# The band gap and surface energy of films that contain magnesium

In the following table you will find 19 films that contain magnesium together with their band gap and surface energy. All of these numbers were calculated with r2SCAN in VASP.

<table>
<tr><th>crystal</th><th>crystal structure</th><th>film</th><th>band gap (eV)</th><th>surface energy (J/m²)</th></tr>
<tr><td>Mg4NiO5(100)</td><td>C2/m</td><td>8.6 Å</td><td>0.00</td><td>3.47</td></tr>
<tr><td>MgIr2Si(110)</td><td>Heusler</td><td>8.4 Å</td><td>0.00</td><td>1.51</td></tr>
<tr><td>MgGaAu2(10-10)</td><td>P6_3/mmc</td><td>3.8 Å</td><td>0.00</td><td>1.23</td></tr>
<tr><td>Mg2Cu(010)</td><td>Fddd</td><td>8.9 Å</td><td>0.00</td><td>1.10</td></tr>
<tr><td>MgCuO3(0001)</td><td>R-3</td><td>9.1 Å</td><td>0.47</td><td>0.83</td></tr>
<tr><td>Mg4ZnO5(100)</td><td>C2/m</td><td>4.3 Å</td><td>0.78</td><td>3.31</td></tr>
<tr><td>MgS2(11-20)</td><td>R-3m</td><td>10.0 Å</td><td>1.43</td><td>0.68</td></tr>
<tr><td>MgHg2S3(11-20)</td><td>P3m1</td><td>6.2 Å</td><td>1.77</td><td>0.40</td></tr>
<tr><td>MgZn3Cd2O6(10-10)</td><td>P31m</td><td>5.1 Å</td><td>1.77</td><td>1.03</td></tr>
<tr><td>MgGeO2(001)</td><td>Pnma</td><td>10.1 Å</td><td>2.07</td><td>0.52</td></tr>
<tr><td>MgCdSeS(11-20)</td><td>P3m1</td><td>10.4 Å</td><td>2.47</td><td>0.43</td></tr>
<tr><td>MgHfIn2O6(11-20)</td><td>P-3m1</td><td>3.5 Å</td><td>2.55</td><td>0.67</td></tr>
<tr><td>MgCd2S3(100)</td><td>Pmn2_1</td><td>8.2 Å</td><td>2.62</td><td>0.52</td></tr>
<tr><td>MgCdS2(11-20)</td><td>P3m1</td><td>12.2 Å</td><td>2.81</td><td>0.52</td></tr>
<tr><td>Mg4Se3S(11-20)</td><td>P-6m2</td><td>8.9 Å</td><td>2.90</td><td>0.49</td></tr>
<tr><td>Mg3HgSe2S2(11-20)</td><td>P3m1</td><td>4.1 Å</td><td>2.96</td><td>0.28</td></tr>
<tr><td>MgZnSeS(11-20)</td><td>R3m</td><td>8.0 Å</td><td>3.11</td><td>0.55</td></tr>
<tr><td>Mg2Zn2SeS3(11-20)</td><td>P3m1</td><td>3.9 Å</td><td>3.61</td><td>0.46</td></tr>
<tr><td>MgBeSe2(11-20)</td><td>P3m1</td><td>9.7 Å</td><td>3.61</td><td>0.33</td></tr>
</table>

As a tendency, the surface energy falls as the band gap rises in this table. Compare MgZnSeS(11-20) with MgHg2S3(11-20). Although MgZnSeS(11-20) has the larger band gap, 3.11 eV against 1.77 eV, its surface energy of 0.55 J/m² is higher than that of MgHg2S3(11-20), 0.40 J/m². The mean surface energy is 1.64 J/m² for the 6 crystals that contain oxygen and 0.65 J/m² for all other crystals here.